Point defects in crystals that contain indium: distance to the site's neighbours and change in volume per atom

All the values in the table below come from calculations, not measurements: PBE+D4 in CP2K was used to work out the distance to the site's neighbours and change in volume per atom of 8 point defects in crystals that contain indium.

```
crystal,crystal structure,defect,mean distance to neighbours (Å),change in volume (%)
AlGaInSb3,P3m1,"S-doped, cell of 24 atoms",2.531,-1.6
Ga2InP3,Cm,25% Zn,2.364,-0.7
InAs,I-4m2,"6.25% S, −1% biaxial strain in the (001) plane",2.668,0.3
GaIn3Se4,P3m1,"Te-doped, cell of 32 atoms",2.809,1.4
InGaZnO4,R3m,25% N,2.189,1.4
AlInSbP,R3m,25% S,2.608,1.8
Al2In3As5,Cm,"Te-doped, cell of 30 atoms",2.840,2.6
InAlN2,P3m1,"25% Si, +1.6% biaxial strain in the (0001) plane",2.466,12.7
```

The change in volume per atom ranges from -1.6 % for S-doped AlGaInSb3 up to 12.7 % for InAlN2 with 25% Si. In this table, the distance to the site's neighbours and the change in volume per atom show no clear relation to each other. The mean change in volume per atom is 0.1 % for the 4 crystals that contain gallium, and 4.3 % for those that do not.